Surface energy, band gap and ionisation energy of films that contain hydrogen

This table holds 18 films that contain hydrogen. For each one it gives the surface energy, band gap and ionisation energy, as calculated with PBEsol in GPAW 26.7.0.

```
crystal         crystal structure    film  surface energy (J/m²)  band gap (eV)  ionisation energy (eV)
NaBH4(001)               P4_2/nmc  14.5 Å                   0.15           5.81                    6.71
BaHCl(100)                 P4/nmm   4.3 Å                   0.42           3.77                    5.34
AgHF2(11-20)                 R-3m   9.3 Å                   0.19           1.70                    5.81
BaH2(001)                    Pnma  15.5 Å                   0.51           2.48                    3.66
YHSe(11-20)                 P-6m2   9.5 Å                   1.24           1.62                    4.75
LiH(110)                rock salt  12.6 Å                   0.80           2.69                    4.19
AlHO2(001)                   Pa-3  11.9 Å                   0.98           4.29                    7.03
KH(110)                 rock salt   4.0 Å                   0.29           2.55                    3.49
CaH2(110)                fluorite   5.7 Å                   0.66           1.28                    3.12
RbH(110)                rock salt   6.3 Å                   0.29           1.91                    3.06
Ca3H2I4(100)               I4/mmm  17.9 Å                   0.14           2.55                    6.14
NaAgH2F4(010)                C2/m   3.5 Å                   0.18           3.19                    6.17
LiAlH4(110)                 P-43m  14.2 Å                   0.22           3.26                    6.71
AlH3(11-20)                  R-3c   6.6 Å                   0.72           2.16                    6.17
K2PtH4(100)                I4/mmm  11.4 Å                   0.25           2.52                    4.93
Ba2PtH6(110)                 Cmce   5.4 Å                   0.55           1.98                    3.69
Sr2MgH6(10-10)              P-3m1   9.4 Å                   0.74           1.55                    2.79
NaHO(010)                  P2_1/m   6.7 Å                   0.41           2.70                    4.12
```

The band gap is largest for NaBH4(001) (5.81 eV) and smallest for CaH2(110) (1.28 eV). Crystals with a larger band gap mostly have a higher ionisation energy as well. There are exceptions. Compare KH(110) and AgHF2(11-20): band gap 2.55 eV and 1.70 eV, ionisation energy 3.49 eV and 5.81 eV. Here the crystal with the larger band gap has the lower ionisation energy, against the trend. Group the crystals that contain sodium. There are 3 of them, with a mean band gap of 3.90 eV. The others average 2.42 eV.